This table gives calculated values of lattice parameter b, lattice parameter a, density of states near the Fermi level and formation energy for 7 crystals of space group Fmmm that contain silicon. The calculations were done with r2SCAN+SOC in the unnamed code.

```
crystal   b (Å)  a (Å)  DOS within 0.2 eV of the Fermi level (states/eV per atom)  formation energy (eV/atom)
TaNbSi   8.7336   5.07                                                      0.515                     -0.6281
TiMoSi   8.2957   4.97                                                      0.784                     -0.5757
NbMoSi   8.4362   5.04                                                      0.796                     -0.4569
TaMoSi   8.4655   5.01                                                      0.752                     -0.4402
NbW2Si6  7.9181   4.57                                                      0.257                     -0.3379
VW2Si6   7.7877   4.50                                                      0.296                     -0.3313
TaW2Si6  7.9019   4.57                                                      0.246                     -0.3135
```

The lattice parameter a ranges from 4.50 Å for VW2Si6 up to 5.07 Å for TaNbSi. In most cases, a crystal whose lattice parameter b is larger also has a larger lattice parameter a. Compare TaMoSi with NbMoSi. Although TaMoSi has the larger lattice parameter b of the two (8.4655 Å and 8.4362 Å), its lattice parameter a of 5.01 Å is smaller than the 5.04 Å of NbMoSi. The 3 crystals that contain tungsten have a mean lattice parameter a of 4.55 Å, while the rest have a mean of 5.02 Å.